## Calculated distance to the site's neighbours and density of states near the Fermi level for point defects in crystals that contain niobium

Below you find the distance to the site's neighbours and density of states near the Fermi level for 20 point defects in crystals that contain niobium. The numbers are calculated values. We used r2SCAN in GPAW.

<table>
<tr><th>crystal</th><th>crystal structure</th><th>defect</th><th>mean distance to neighbours (Å)</th><th>DOS within 0.4 eV of the Fermi level (states/eV per atom)</th></tr>
<tr><td>Nb3MoN4</td><td>P-6m2</td><td>25% C</td><td>2.18</td><td>0.329</td></tr>
<tr><td>Nb3Ga</td><td>Pm-3n</td><td>25% Al</td><td>2.89</td><td>1.190</td></tr>
<tr><td>NbAl10W</td><td>P312</td><td>10% Cd</td><td>2.88</td><td>0.433</td></tr>
<tr><td>NbSeS</td><td>–</td><td>25% Bi, sheet</td><td>2.80</td><td>0.297</td></tr>
<tr><td>TaNbGa6</td><td>P4/mmm</td><td>Cd-doped, cell of 32 atoms</td><td>2.85</td><td>0.176</td></tr>
<tr><td>NbNiSi</td><td>half-Heusler</td><td>25% Co</td><td>2.43</td><td>0.656</td></tr>
<tr><td>NbRh3</td><td>Cu3Au type</td><td>16.7% Pd</td><td>2.75</td><td>0.625</td></tr>
<tr><td>Ti2NbVN4</td><td>Pmmm</td><td>25% H</td><td>2.14</td><td>0.529</td></tr>
<tr><td>TiNbAlC</td><td>P-3m1</td><td>25% Zr</td><td>2.26</td><td>0.331</td></tr>
<tr><td>Nb2VN3</td><td>P-6m2</td><td>25% Ta</td><td>2.20</td><td>0.162</td></tr>
<tr><td>NbH2</td><td>fluorite</td><td>C-doped, cell of 24 atoms</td><td>1.99</td><td>0.398</td></tr>
<tr><td>NbSi2</td><td>P6_422</td><td>16.7% As</td><td>2.88</td><td>0.282</td></tr>
<tr><td>Ti5NbN6</td><td>P-3m1</td><td>16.7% C</td><td>2.14</td><td>0.383</td></tr>
<tr><td>NbSiC2</td><td>P3m1</td><td>25% N</td><td>2.03</td><td>0.346</td></tr>
<tr><td>NbWCN</td><td>Pmma</td><td>25% Mo</td><td>2.22</td><td>0.232</td></tr>
<tr><td>Nb3Al</td><td>Pm-3n</td><td>In-doped, cell of 32 atoms</td><td>2.97</td><td>1.174</td></tr>
<tr><td>HfTaNbC3</td><td>I4mm</td><td>W-doped, cell of 30 atoms</td><td>2.24</td><td>0.301</td></tr>
<tr><td>Nb3Ga2</td><td>P4/mbm</td><td>Ta-doped, cell of 30 atoms</td><td>2.73</td><td>0.386</td></tr>
<tr><td>Ta2NbC3</td><td>P-3m1</td><td>P-doped, cell of 24 atoms</td><td>2.43</td><td>0.325</td></tr>
<tr><td>Nb3AsP2</td><td>Imm2</td><td>25% Pb</td><td>2.75</td><td>0.316</td></tr>
</table>

- Of all crystals here, In-doped Nb3Al has the largest distance to the site's neighbours: 2.97 Å. C-doped NbH2 has the smallest distance to the site's neighbours: 1.99 Å.
- In this table, the density of states near the Fermi level and the distance to the site's neighbours show no clear relation.
- The 5 crystals that contain nitrogen have a mean distance to the site's neighbours of 2.18 Å. For the others the mean is 2.59 Å.
- Compare Ti5NbN6 with 16.7% C with Ta-doped Nb3Ga2. The density of states near the Fermi level is almost equal (0.383 states/eV per atom and 0.386 states/eV per atom). The distance to the site's neighbours is not: 2.14 Å for Ti5NbN6 with 16.7% C, 2.73 Å for Ta-doped Nb3Ga2.